Calculated density, shear modulus, Debye temperature and effective electron mass of crystals of space group Pm-3m that contain bromine

Calculations with PBEsol in VASP gave the density, shear modulus, Debye temperature and effective electron mass shown here for 15 crystals of space group Pm-3m that contain bromine.

| crystal | density (g/cm³) | shear modulus (GPa) | elastic Debye temperature (K) | electron mass (mₑ) |
|---|---|---|---|---|
| K4H3Br | 1.784 | 9.6 | 252 | 0.532 |
| Na4BrCl3 | 2.517 | 14.5 | 280 | 0.366 |
| KLi3Br4 | 3.149 | 13.0 | 230 | 0.360 |
| CsLi3Br4 | 3.163 | 8.9 | 178 | 0.386 |
| Li3BrO | 3.175 | 39.3 | 502 | 0.390 |
| RbNa3Br4 | 3.208 | 9.8 | 185 | 0.340 |
| Rb3NaBr4 | 3.322 | 7.5 | 149 | 0.386 |
| Na3LiBr4 | 3.324 | 13.2 | 227 | 0.315 |
| Rb4IBr3 | 3.457 | 6.4 | 129 | 0.359 |
| Rb4BrF3 | 3.489 | 10.6 | 189 | 0.464 |
| Cs3KBr4 | 3.537 | 6.0 | 122 | 0.383 |
| Li4IBr3 | 3.818 | 17.5 | 254 | 0.337 |
| Li4I3Br | 4.155 | 15.5 | 220 | 0.336 |
| KAg3Br4 | 5.636 | 10.8 | 158 | 0.200 |
| RbAg3Br4 | 5.700 | 10.1 | 150 | 0.203 |

A higher shear modulus mostly goes with a higher Debye temperature in this set. An exception is KAg3Br4: its shear modulus is higher than that of K4H3Br (10.8 GPa against 9.6 GPa), but its Debye temperature is lower (158 K against 252 K).